**Point defects in crystals that contain tungsten: change in volume per atom and substitution energy**

The change in volume per atom and substitution energy shown here for 14 point defects in crystals that contain tungsten were not measured but calculated, with PET-MAD-S 1.6+D3(BJ) as implemented in UPET.

| crystal | crystal structure | defect | change in volume (%) | substitution energy (eV) |
|---|---|---|---|---|
| WSe2 | P6_3/mmc | Sn-doped, cell of 24 atoms | 0.315 | 2.651 |
| WMoS4 | R3m | As-doped, +1% biaxial strain in the (0001) plane, cell of 24 atoms | 0.320 | 1.714 |
| WMoSe2S2 | P3m1 | As-doped, cell of 24 atoms | 0.575 | 1.682 |
| W2Se3S | P3m1 | As-doped, cell of 24 atoms | 0.433 | 1.624 |
| W2SeS3 | P3m1 | N-doped, cell of 24 atoms | -1.253 | 1.564 |
| W2TeS3 | P3m1 | As-doped, cell of 24 atoms | 0.364 | 1.554 |
| WSeS | P-6m2 | Cl-doped, cell of 24 atoms | 0.631 | 0.799 |
| WS2 | P6_3/mmc | Cl-doped, +3% biaxial strain in the (0001) plane, cell of 24 atoms | 0.360 | 0.729 |
| WMo3S8 | Pmm2 | Se-doped, cell of 24 atoms | 0.905 | 0.500 |
| WMoTeS3 | P3m1 | Se-doped, cell of 36 atoms | 0.651 | 0.413 |
| W3MoTe8 | Pmm2 | Br-doped, cell of 24 atoms | -0.924 | 0.026 |
| W4TeSe6S | P3m1 | Br-doped, cell of 48 atoms | -0.477 | -0.143 |
| W3SeS5 | Cm | Ta-doped, cell of 27 atoms | 0.712 | -1.103 |
| WTeSe | Cm | Nb-doped, cell of 24 atoms | 0.373 | -1.451 |

The values in the table gave no indication that the substitution energy depended on the change in volume per atom in a systematic way.

The defects carried no charge, and their energies were referenced to the pure elements as the source and sink of atoms.